## Films that contain scandium: electron affinity, ionisation energy and minimum direct gap

For this exercise I calculated the electron affinity, ionisation energy and minimum direct gap of 16 films that contain scandium with LDA, running CP2K, and collected the results in the table below. The crystal structures come from an earlier relaxation with PBEsol.

| crystal | crystal structure | film | electron affinity (eV) | ionisation energy (eV) | minimum direct gap (eV) |
|---|---|---|---|---|---|
| Sc2InN3(001) | Immm | 14.4 Å | 3.79 | 4.07 | 0.28 |
| Sc2Ni2SnTe(11-20) | R3m | 4.3 Å | 3.70 | 3.95 | 0.28 |
| Sc3Ga2N5(110) | I4/mmm | 4.4 Å | 3.73 | 4.21 | 0.48 |
| Sc3AlN4(010) | C2/m | 7.7 Å | 3.25 | 3.76 | 0.52 |
| Sc2Al2InN5(100) | C2/m | 8.8 Å | 4.05 | 4.27 | 0.60 |
| YScAlN3(11-20) | P3m1 | 8.0 Å | 2.84 | 3.47 | 0.89 |
| ScAlIn2As4(11-20) | P3m1 | 6.3 Å | 4.19 | 5.08 | 0.92 |
| ScP(110) | rock salt | 3.7 Å | 4.27 | 4.92 | 1.00 |
| ScAlN2(11-20) | R-3m | 6.1 Å | 2.96 | 4.12 | 1.63 |
| ScZnInO4(11-20) | R3m | 8.5 Å | 3.90 | 5.72 | 1.82 |
| Sc2Al3InN6(10-10) | P31m | 14.8 Å | 2.39 | 4.50 | 2.14 |
| ScAl2InO6(010) | P2_1/c | 7.7 Å | 4.28 | 6.55 | 2.27 |
| NaSc2AgO4(010) | C2/m | 6.4 Å | 2.41 | 5.12 | 2.71 |
| Sc2SnO5(001) | Cmcm | 15.7 Å | 2.38 | 5.61 | 3.41 |
| YScO3(11-20) | R3c | 11.1 Å | 2.65 | 6.26 | 3.61 |
| Sc2Si2O7(110) | C2/m | 15.2 Å | 3.58 | 7.56 | 4.08 |

No crystal in the table has an ionisation energy above that of Sc2Si2O7(110) (7.56 eV) or below that of YScAlN3(11-20) (3.47 eV). Crystals with a higher ionisation energy mostly have a larger minimum direct gap as well. Compare Sc2InN3(001) with YScAlN3(11-20): with ionisation energy values of 4.07 eV and 3.47 eV, the ionisation energy of Sc2InN3(001) is higher. Its minimum direct gap, however, is smaller, at 0.28 eV against 0.89 eV. A similar ionisation energy does not guarantee a similar minimum direct gap. For ScZnInO4(11-20) I get 5.72 eV and 1.82 eV, for Sc2SnO5(001) 5.61 eV and 3.41 eV.